## The volume per atom and lattice parameter c of crystals of space group P4/nmm that contain sulfur

This table brings together 8 crystals of space group P4/nmm that contain sulfur and their volume per atom and lattice parameter c. The numbers come from PBE calculations run in the unnamed code.

| crystal | volume per atom (Å³) | c (Å) |
|---|---|---|
| ZrSO | 13.9 | 6.3922 |
| LuHS | 14.5 | 6.5244 |
| MoSO | 15.5 | 8.8245 |
| NdHS | 16.6 | 6.3133 |
| BiHS | 17.2 | 6.7993 |
| LiLaSO | 17.8 | 8.7849 |
| LaAgSO | 19.0 | 9.1024 |
| NaLaSO | 20.2 | 9.4790 |

If you sort the crystals by volume per atom, the lattice parameter c generally climbs along with it, if not at every single step. NdHS goes against this: its volume per atom is larger than that of LuHS (16.6 Å³ against 14.5 Å³), yet its lattice parameter c is smaller (6.3133 Å against 6.5244 Å).

Comparing BiHS with MoSO gives a further exception. Although BiHS has the larger volume per atom of the two (17.2 Å³ versus 15.5 Å³), its lattice parameter c is smaller: 6.7993 Å for BiHS and 8.8245 Å for MoSO. The 3 crystals that contain lanthanum have a mean lattice parameter c of 9.1221 Å. The others average 6.9707 Å.